We calculated the minimum direct gaps of 12 crystals that contain gallium with PBEsol, using VASP. The results are collected in the table. The crystal structures had been relaxed with LDA before these calculations. Mind that the mean atomic mass is not calculated here. It is fixed by the chemical formula.

| crystal | mean atomic mass (u) | minimum direct gap (eV) |
|---|---|---|
| GaCuTeSe (I2_12_12_1) | 85.0 | 0.22 |
| Ga2SbAs (P-4m2) | 84.0 | 0.15 |
| Ga2InAs3 (Imm2) | 79.8 | 0.19 |
| AgGaS2 (I-42d) | 60.4 | 0.93 |
| La2GaInO6 (R-3) | 55.8 | 3.66 |
| La2AlGaO6 (R-3) | 47.1 | 4.31 |
| Ga5InN6 (P-3m1) | 45.6 | 0.76 |
| InGaZnO4 (R3m) | 44.8 | 1.29 |
| GaN (rock salt) | 41.9 | 3.13 |
| GaN (zinc blende) | 41.9 | 1.89 |
| ScAlGaInO6 (R3) | 35.2 | 3.33 |
| Al3GaO6 (R3) | 24.7 | 5.22 |

On the whole, a larger minimum direct gap goes together with a lower mean atomic mass in this table. Compare La2AlGaO6 with GaN (zinc blende). The minimum direct gap of La2AlGaO6 is larger (4.31 eV against 1.89 eV), while its mean atomic mass is higher (47.1 u against 41.9 u), contrary to the tendency. The minimum direct gap ranges from 0.15 eV for Ga2SbAs to 5.22 eV for Al3GaO6.